Calculated longitudinal speed of sound, volume per atom and Poisson's ratio of crystals of space group Pm

For each of the 12 crystals of space group Pm below, the longitudinal speed of sound, volume per atom and Poisson's ratio were calculated with r2SCAN, using the unnamed plane-wave code.

| crystal | longitudinal speed of sound (km/s) | volume per atom (Å³) | Poisson's ratio |
|---|---|---|---|
| AlGaIn2O6 | 7.133 | 11.18 | 0.3102 |
| Sc3AlN4 | 8.557 | 12.58 | 0.3140 |
| Si3GeSn2N8 | 7.653 | 12.59 | 0.3305 |
| Mg2ZnCdO4 | 6.083 | 12.84 | 0.3613 |
| Pd3PtSi4 | 5.527 | 14.85 | 0.3090 |
| PdPt3Si4 | 5.055 | 15.00 | 0.3178 |
| Y3AlN4 | 6.325 | 15.67 | 0.3513 |
| Al3GaP4 | 7.550 | 20.50 | 0.2587 |
| InCuSeS | 4.378 | 22.83 | 0.3340 |
| Al2In2As3P | 5.138 | 24.81 | 0.2695 |
| In2AsP | 4.514 | 27.09 | 0.2852 |
| Al2In2SbAs3 | 4.680 | 27.12 | 0.2687 |

As a rule, though not always, a larger volume per atom comes with a lower longitudinal speed of sound. Al3GaP4 does not follow this pattern: its volume per atom is larger than that of Mg2ZnCdO4 (20.50 Å³ against 12.84 Å³), yet its longitudinal speed of sound is higher (7.550 km/s against 6.083 km/s). These calculations say nothing about whether every crystal listed can be made, and some of them exist only on paper.